**Densities of states near the Fermi level calculated for crystals of space group R-3m that contain copper**

For 11 crystals of space group R-3m that contain copper, the densities of states near the Fermi level were obtained from PBEsol calculations carried out in VASP, and the results are compiled below. The geometries used here were obtained from an earlier relaxation with PBE. The mean atomic mass column is determined by the formula of each crystal, not by the calculations.

| crystal | DOS within 0.2 eV of the Fermi level (states/eV per atom) | mean atomic mass (u) |
|---|---|---|
| Cu3Ag3Sn2 | 0.24 | 93.96 |
| AlCu2Ag | 0.28 | 65.49 |
| Al3Cu | 0.36 | 36.12 |
| Ni3Cu3Sn2 | 0.46 | 75.52 |
| BaGaCu2 | 0.52 | 83.54 |
| Al2Ni3Cu3 | 0.52 | 52.59 |
| In2Ni3Cu3 | 0.57 | 74.54 |
| Sc4Al2CuIr | 0.61 | 61.19 |
| CaLu2ZrCu4 | 0.77 | 91.93 |
| Co2Cu3 | 0.91 | 61.70 |
| Co3Ni3Cu2 | 1.38 | 60.00 |

The mean atomic mass and the density of states near the Fermi level of the listed crystals do not appear to be correlated in any clear way. Similar mean atomic masses are obtained for Sc4Al2CuIr and Co3Ni3Cu2 (61.19 u against 60.00 u), whereas their densities of states near the Fermi level are clearly distinct (0.61 states/eV per atom against 1.38 states/eV per atom). With 1.38 states/eV per atom, the density of states near the Fermi level of Co3Ni3Cu2 is the highest in the set. The lowest density of states near the Fermi level, 0.24 states/eV per atom, is calculated for Cu3Ag3Sn2.